### Density of states near the Fermi level and density across a set of crystals of space group I4mm

Below are density of states near the Fermi level and density for 10 crystals of space group I4mm. Every value is a calculated result. The calculations used rev-vdW-DF2 and were run in VASP 6.6.1.

```json
[
  {"crystal": "InNiSi", "DOS within 0.2 eV of the Fermi level (states/eV per atom)": 0.534, "density (g/cm³)": 6.87},
  {"crystal": "LaAl3Pt", "DOS within 0.2 eV of the Fermi level (states/eV per atom)": 0.502, "density (g/cm³)": 6.77},
  {"crystal": "InAuSi", "DOS within 0.2 eV of the Fermi level (states/eV per atom)": 0.459, "density (g/cm³)": 9.43},
  {"crystal": "InCuBi", "DOS within 0.2 eV of the Fermi level (states/eV per atom)": 0.423, "density (g/cm³)": 9.33},
  {"crystal": "InCuSi", "DOS within 0.2 eV of the Fermi level (states/eV per atom)": 0.414, "density (g/cm³)": 6.57},
  {"crystal": "CdCu2SnO4", "DOS within 0.2 eV of the Fermi level (states/eV per atom)": 0.397, "density (g/cm³)": 6.92},
  {"crystal": "LaAl3Cu", "DOS within 0.2 eV of the Fermi level (states/eV per atom)": 0.288, "density (g/cm³)": 4.81},
  {"crystal": "LaAl3Ag", "DOS within 0.2 eV of the Fermi level (states/eV per atom)": 0.280, "density (g/cm³)": 5.19},
  {"crystal": "InCuAg", "DOS within 0.2 eV of the Fermi level (states/eV per atom)": 0.262, "density (g/cm³)": 9.25},
  {"crystal": "TiCuPbO4", "DOS within 0.2 eV of the Fermi level (states/eV per atom)": 0.126, "density (g/cm³)": 7.33}
]
```

Of all crystals in the table, InNiSi has the highest density of states near the Fermi level, with 0.534 states/eV per atom. TiCuPbO4 has the lowest, with 0.126 states/eV per atom. The density does not follow the density of states near the Fermi level in any clear way here.